The following Fermi velocity and density of states near the Fermi level of 10 crystals of three elements come from calculations I ran in VASP with PBEsol. I took the structures from an earlier relaxation at the LDA level.

```json
[
  {"crystal": "NaFeO2", "structure": "R-3m", "mean Fermi velocity (×10⁵ m/s)": 0.524, "DOS within 0.2 eV of the Fermi level (states/eV per atom)": 0.801},
  {"crystal": "Hf2CN", "structure": "R-3m", "mean Fermi velocity (×10⁵ m/s)": 9.236, "DOS within 0.2 eV of the Fermi level (states/eV per atom)": 0.220},
  {"crystal": "Ru2AsO", "structure": "Pmm2", "mean Fermi velocity (×10⁵ m/s)": 2.251, "DOS within 0.2 eV of the Fermi level (states/eV per atom)": 1.122},
  {"crystal": "In2GeS", "structure": "R3m", "mean Fermi velocity (×10⁵ m/s)": 3.947, "DOS within 0.2 eV of the Fermi level (states/eV per atom)": 0.206},
  {"crystal": "MnFe2Si", "structure": "Heusler", "mean Fermi velocity (×10⁵ m/s)": 1.322, "DOS within 0.2 eV of the Fermi level (states/eV per atom)": 0.992},
  {"crystal": "Ru2AsSe", "structure": "Pmm2", "mean Fermi velocity (×10⁵ m/s)": 3.341, "DOS within 0.2 eV of the Fermi level (states/eV per atom)": 0.566},
  {"crystal": "LiMg2Ga", "structure": "Heusler", "mean Fermi velocity (×10⁵ m/s)": 6.578, "DOS within 0.2 eV of the Fermi level (states/eV per atom)": 0.248},
  {"crystal": "MnCdTe2", "structure": "P-3m1", "mean Fermi velocity (×10⁵ m/s)": 3.820, "DOS within 0.2 eV of the Fermi level (states/eV per atom)": 0.566},
  {"crystal": "TaNbC2", "structure": "P-6m2", "mean Fermi velocity (×10⁵ m/s)": 6.418, "DOS within 0.2 eV of the Fermi level (states/eV per atom)": 0.414},
  {"crystal": "Nb2AsP", "structure": "Imm2", "mean Fermi velocity (×10⁵ m/s)": 3.387, "DOS within 0.2 eV of the Fermi level (states/eV per atom)": 0.168}
]
```

Crystals with a higher density of states near the Fermi level mostly have a lower Fermi velocity. LiMg2Ga goes against this. Its density of states near the Fermi level is higher than that of Nb2AsP (0.248 states/eV per atom against 0.168 states/eV per atom), yet its Fermi velocity is higher (6.578 ×10⁵ m/s against 3.387 ×10⁵ m/s). Of all entries, Ru2AsO shows the highest density of states near the Fermi level (1.122 states/eV per atom) and Nb2AsP the lowest (0.168 states/eV per atom).